Minimum direct gaps of crystals of space group R3m

Below are minimum direct gaps for 11 crystals of space group R3m. The values come from G0W0@PBE calculations run in ABINIT. Structures come from an earlier relaxation with PBE. The mean atomic mass is not a calculated result. It follows from the formula.

```
crystal  mean atomic mass (u)  minimum direct gap (eV)
CsGeI3                    117                    1.630
CsGeCl3                    62                    3.762
GeS                        52                    0.643
SrZrO3                     45                    5.440
SrTiO3                     37                    4.219
AgNO3                      34                    4.754
KBrO3                      33                    6.699
NaNbO3                     33                    4.919
KNO3                       20                    7.331
NaNO3                      17                    6.819
LiNO3                      14                    6.764
```

Mostly, the minimum direct gap is smaller in crystals whose mean atomic mass is higher. Against the trend, SrZrO3 has a higher mean atomic mass than AgNO3, 45 u against 34 u, and a minimum direct gap that is larger, 5.440 eV against 4.754 eV. KNO3 has the largest minimum direct gap in the table, 7.331 eV. GeS has the smallest, 0.643 eV. LiNO3 6.764 eV, NaNO3 6.819 eV, KNO3 7.331 eV. Down the group, the minimum direct gap rises at each step.